**Calculated density, formation energy and mean nearest-neighbour distance of crystals that contain molybdenum**

Each of the 14 crystals that contain molybdenum in the table has its density, formation energy and mean nearest-neighbour distance from a calculation with PBE, run in CP2K. Compared with measurement, PBE usually overestimates volumes slightly and therefore underestimates densities slightly.

```
crystal             structure  density (g/cm³)  formation energy (eV/atom)  mean nearest-neighbour distance (Å)
TiCo6Mo                P4/mmm              9.0                     -0.1178                                2.520
AgMo3                    Cmmm             10.0                      0.2412                                2.721
HfMoO5                     Pm              6.0                     -2.4810                                1.890
HfTa2Mo3C6                 Pm             11.3                     -0.3937                                2.183
NbMo2                  I4/mmm              9.5                     -0.1076                                2.764
NbCrMo2N4               P-3m1              8.2                     -0.6179                                2.143
V2Mo2Si5Ge3              Amm2              6.4                     -0.2726                                2.600
TaCo3Ru3Mo                 Pm             11.8                     -0.0998                                2.593
CrAgMoBiO8                I-4              6.0                     -1.4807                                1.861
TaNbMo2                  P2/m             11.4                     -0.0915                                2.777
RuWMo2                Heusler             12.8                      0.1953                                2.719
LaMoGe3              P6_3/mmc              7.4                     -0.4155                                2.726
SrMoO3       cubic perovskite              6.0                     -2.3934                                2.171
WMo7                     P2/m             11.1                      0.0001                                2.744
```

There is a tendency for the density to be higher in crystals whose formation energy is higher. Compare AgMo3 with TaCo3Ru3Mo: a higher formation energy for AgMo3 (0.2412 eV/atom against -0.0998 eV/atom) comes with a lower density (10.0 g/cm³ against 11.8 g/cm³). The highest formation energy belongs to AgMo3 (0.2412 eV/atom), the lowest formation energy to HfMoO5 (-2.4810 eV/atom).